PBE calculations in FLEUR MaX-R8.1 gave the Fermi velocity, net spin moment per atom and degree of spin polarisation near the Fermi level listed here for 9 crystals of space group R-3m. The crystal structures were relaxed beforehand with PBEsol. The column of mean atomic mass is taken from the formula alone.

| crystal | mean atomic mass (u) | mean Fermi velocity (×10⁵ m/s) | net moment per atom (μB) | degree of spin polarisation (%) |
|---|---|---|---|---|
| LaSm | 145 | 1.2 | 3.2 | 67 |
| CsNdTe2 | 133 | 0.3 | 0.8 | 100 |
| RbNdTe2 | 121 | 0.8 | 0.8 | 100 |
| DyScTe2 | 116 | 0.6 | 1.1 | 88 |
| MnZnTe2 | 94 | 5.0 | 1.0 | 1 |
| FeNi2Pt | 92 | 3.3 | 1.1 | 64 |
| Fe2TeO | 64 | 2.8 | 1.5 | 49 |
| CoCu | 61 | 3.6 | 0.8 | 63 |
| NbCrN2 | 43 | 4.8 | 0.5 | 3 |

Crystals with a higher Fermi velocity mostly have a lower degree of spin polarisation near the Fermi level. RbNdTe2 goes against this: its Fermi velocity is higher than that of DyScTe2 (0.8 ×10⁵ m/s against 0.6 ×10⁵ m/s), yet its degree of spin polarisation near the Fermi level is higher (100 % against 88 %). At the extremes of Fermi velocity stand MnZnTe2 with 5.0 ×10⁵ m/s and CsNdTe2 with 0.3 ×10⁵ m/s.